Outward shift of the neighbours, defect formation energy and maximum shift of a host atom of point defects in crystals that contain oxygen

For this report, 14 point defects in crystals that contain oxygen were studied. Their outward shift of the neighbours, defect formation energy and maximum shift of a host atom, as calculated with SevenNet-0 in SevenNet 0.13.0, are shown in the table.

| crystal | crystal structure | defect | mean outward shift of neighbours (Å) | defect formation energy (eV) | max. shift of a host atom (Å) |
|---|---|---|---|---|---|
| LiTi2BiO6 | Pmm2 | O vacancy (next to 2 Li and 2 Ti), cell of 29 atoms | 0.257 | 5.39 | 0.53 |
| BaYCu2O5 | P4/mmm | O vacancy (site 2 of 2), cell of 35 atoms | 0.203 | 0.89 | 0.20 |
| AlGaO3 | R32 | Al vacancy, cell of 39 atoms | 0.184 | 11.46 | 0.23 |
| Al3InO6 | R3 | Al vacancy (site 3 of 3), cell of 39 atoms | 0.183 | 10.70 | 0.22 |
| ZrHfO4 | P2_1/c | Zr vacancy, cell of 35 atoms | 0.154 | 16.03 | 0.28 |
| Na6BrClO2 | Fm-3m | Na vacancy, cell of 39 atoms | 0.118 | 2.16 | 0.18 |
| MgZnO2 | R-3m | Zn vacancy, cell of 31 atoms | 0.103 | 4.37 | 0.13 |
| Na5ReO6 | C2/m | Na vacancy (site 3 of 3), cell of 35 atoms | 0.074 | 2.40 | 0.20 |
| Li3Al2GaO6 | C2/m | O vacancy (next to 1 Al, 2 Ga and 3 Li), cell of 35 atoms | 0.013 | 5.85 | 0.24 |
| ScZrTaO6 | P4_2nm | Sc-on-Zr antisite, cell of 36 atoms | 0.009 | 1.26 | 0.06 |
| Zr2HfTiO8 | C222 | Hf-on-Zr antisite, cell of 36 atoms | -0.026 | -0.69 | 0.04 |
| Zr3HfO8 | Pmm2 | Hf-on-Zr antisite (site 1 of 2), cell of 24 atoms | -0.040 | -0.60 | 0.05 |
| InBO3 | R-3c | O vacancy, cell of 39 atoms | -0.041 | 5.45 | 0.30 |
| SiO2 | P6_322 | O vacancy (site 1 of 2), cell of 35 atoms | -0.321 | 5.26 | 0.63 |

On the whole, the defect formation energy tends to be higher where the maximum shift of a host atom is larger. The O vacancy in SiO2 departs from this tendency: its maximum shift of a host atom is larger than that of the Al vacancy in AlGaO3 (0.63 Å against 0.23 Å), yet its defect formation energy is lower (5.26 eV against 11.46 eV). The mean maximum shift of a host atom is 0.11 Å for the 4 crystals that contain zirconium and 0.29 Å for the others. Here the defects carry no charge, and the energies assume that atoms are exchanged with the pure elements.